Table of volume per atom and density across crystals of space group P3m1

For 15 crystals of space group P3m1 we calculated the volume per atom and density with PBE+D3(BJ), using GPAW 26.7.0. The results are collected in the table below. Do not count the mean atomic mass among the computed results. It is fixed by the formula.

```
crystal      volume per atom (Å³)  mean atomic mass (u)  density (g/cm³)
W4Te3S5                    19.644                106.54            9.006
InAuSeS                    26.040                105.71            6.741
Hf4Te3Se3S2                25.152                116.48            7.690
CdTe                       39.011                120.00            5.108
Nb3WTeSe7                  21.341                 95.25            7.411
MgIBr                      29.935                 77.04            4.274
TaMoSe3S                   19.862                 90.98            7.606
Ta2NbMoSe8                 20.894                 98.54            7.832
Mo4TeSe5S2                 19.506                 80.86            6.884
AlAuSeS                    23.282                 83.75            5.973
Al2Ga5InS8                 22.149                 48.37            3.626
Ti2Te2SeS                  22.282                 76.99            5.738
W2Mo2Se7S                  19.419                 95.37            8.155
ReWSe3S                    18.744                106.50            9.435
W2Mo2Se5S3                 18.827                 87.55            7.722
```

The largest volume per atom in the table belongs to CdTe, and the smallest volume per atom belongs to ReWSe3S. Sorting by density and by volume per atom gives broadly opposite orders, since crystals with a higher density tend to have a smaller volume per atom.

A counterexample: InAuSeS (density 6.741 g/cm³, volume per atom 26.040 Å³) and Al2Ga5InS8 (density 3.626 g/cm³, volume per atom 22.149 Å³). The density of InAuSeS is higher, yet its volume per atom is larger. Density equals mean atomic mass divided by volume per atom. For InAuSeS the volume per atom is larger than for Al2Ga5InS8, but the mean atomic mass is 105.71 u against 48.37 u. The heavier atoms are enough to make InAuSeS the denser crystal. Splitting the table by whether the crystals contain sulfur gives a mean volume per atom of 21.355 Å³ for those 11 crystals and 27.795 Å³ for the rest.